Data brief on crystals that contain calcium: density, elastic constant C13, volume per atom and bulk modulus

Below are the density, elastic constant C13, volume per atom and bulk modulus of 12 crystals that contain calcium, each calculated with rigid-ion Morse using LAMMPS 22 Jul 2025.

```
crystal     structure  density (g/cm³)  C13 (GPa)  volume per atom (Å³)  bulk modulus (GPa)
BaCaGe2O6      P4/mmm             6.17      155.0                11.273               197.7
CaZnSn2O6          R3             5.94       72.2                12.265               130.3
SrCaSn2O6      P4/mmm             5.80       84.9                13.203               156.9
Ba2CaTi3O9     P4/mmm             5.40      127.0                12.353               166.2
SrCaTiSnO6       P4mm             5.19      101.8                12.485               162.9
BaCaO2          P-6m2             5.15       42.0                16.880                76.7
CaZrAl2O6      P4/mmm             4.76      146.6                 9.820               214.5
Sr2CaO3         P-3m1             4.62       66.0                15.783                88.2
CaTi2ZnO6      P4/mmm             4.38      114.4                11.277               171.5
Ca4ZnO5          I4/m             3.97       52.4                12.784               124.5
CaTiAl2O6      P4/mmm             3.95      134.8                 9.994               195.6
Ca3MgO4        P4/mmm             3.38       53.9                12.791               125.8
```

On the whole, the bulk modulus follows the elastic constant C13: a higher elastic constant C13 mostly comes with a higher bulk modulus. I note an exception in BaCaGe2O6 and CaZrAl2O6. The elastic constant C13 is 155.0 GPa for BaCaGe2O6 and 146.6 GPa for CaZrAl2O6, and the bulk modulus is 197.7 GPa and 214.5 GPa, so the bulk modulus of BaCaGe2O6 is lower. The highest bulk modulus in the table belongs to CaZrAl2O6, at 214.5 GPa, and the lowest to BaCaO2, at 76.7 GPa.